## Formation energy and Debye temperature across crystals of space group P-6m2 that contain oxygen

The table below lists the calculated formation energy and Debye temperature of 19 crystals of space group P-6m2 that contain oxygen. All values were obtained with MACE-MPA-0 in MACE.

```
crystal    formation energy (eV/atom)  elastic Debye temperature (K)
LaYAu2O4                       -2.330                            241
CsCa4AsO3                      -1.955                            255
Sc2CdSnO6                      -2.331                            281
In2CO                          -0.072                            286
Ga2CuAuO4                      -1.372                            349
Y4P2O3                         -2.444                            355
GaInCu2O4                      -1.329                            385
LiInO2                         -1.797                            405
Lu2GaInO6                      -2.837                            409
YSc2BiO6                       -3.074                            434
Sc2ZnGeO6                      -2.539                            446
Y2GaInO6                       -2.786                            470
Lu2ScAlO6                      -3.604                            473
LaYSc2O6                       -3.650                            493
LuSc2AlO6                      -3.439                            509
Sc2GaInO6                      -2.687                            513
ScAlGa2O6                      -2.548                            526
Sc2AlInO6                      -2.958                            546
LiScO2                         -3.017                            562
```

Crystals with a higher Debye temperature tend, on the whole, to have a lower formation energy. The trend fails for ScAlGa2O6 against YSc2BiO6: ScAlGa2O6 leads in Debye temperature (526 K against 434 K), but its formation energy is higher (-2.548 eV/atom against -3.074 eV/atom). The comparison of GaInCu2O4 with LaYAu2O4 yields a further exception. Here GaInCu2O4 shows the higher Debye temperature, 385 K against 241 K for LaYAu2O4, and still its formation energy is higher, namely -1.329 eV/atom rather than -2.330 eV/atom. Among these crystals, In2CO has the highest formation energy, at -0.072 eV/atom, and LaYSc2O6 the lowest, at -3.650 eV/atom. A close match in Debye temperature does not guarantee a close match in formation energy. Sc2CdSnO6 and In2CO lie at 281 K and 286 K in the one, yet at -2.331 eV/atom and -0.072 eV/atom in the other. The 10 crystals that contain scandium have a mean formation energy of -2.985 eV/atom, the others one of -1.880 eV/atom.